For 6 crystals that contain molybdenum, the table gives the density, electron–phonon coupling constant, electron mean free path at 300 K and basal-plane phonon-limited resistivity at 300 K as calculated with r2SCAN using the unnamed plane-wave code.

<table>
<tr><th>crystal</th><th>structure</th><th>density (g/cm³)</th><th>electron–phonon coupling λ</th><th>electron mean free path at 300 K (nm)</th><th>basal-plane phonon-limited resistivity at 300 K (μΩ cm)</th></tr>
<tr><td>Ta2Mo3</td><td>I4/mmm</td><td>13.127</td><td>0.30</td><td>15.9</td><td>5</td></tr>
<tr><td>ZrMoC2</td><td>P-6m2</td><td>7.687</td><td>0.32</td><td>11.7</td><td>40</td></tr>
<tr><td>TaMo2CN2</td><td>P3m1</td><td>10.946</td><td>0.64</td><td>5.2</td><td>31</td></tr>
<tr><td>WMo3N4</td><td>P-3m1</td><td>10.920</td><td>0.73</td><td>4.8</td><td>13</td></tr>
<tr><td>Ru3Mo</td><td>P6_3/mmc</td><td>11.858</td><td>0.78</td><td>3.7</td><td>30</td></tr>
<tr><td>Ti2CuMo</td><td>P4/mmm</td><td>7.029</td><td>0.66</td><td>3.1</td><td>33</td></tr>
</table>

Of the crystals listed, Ta2Mo3 has the highest density, at 13.127 g/cm³, and Ti2CuMo the lowest, at 7.029 g/cm³. Crystals with a higher density tend to have a lower basal-plane phonon-limited resistivity at 300 K, though not in every case. One exception is ZrMoC2. It has a higher density than Ti2CuMo, 7.687 g/cm³ against 7.029 g/cm³, but a higher basal-plane phonon-limited resistivity at 300 K, 40 μΩ cm against 33 μΩ cm.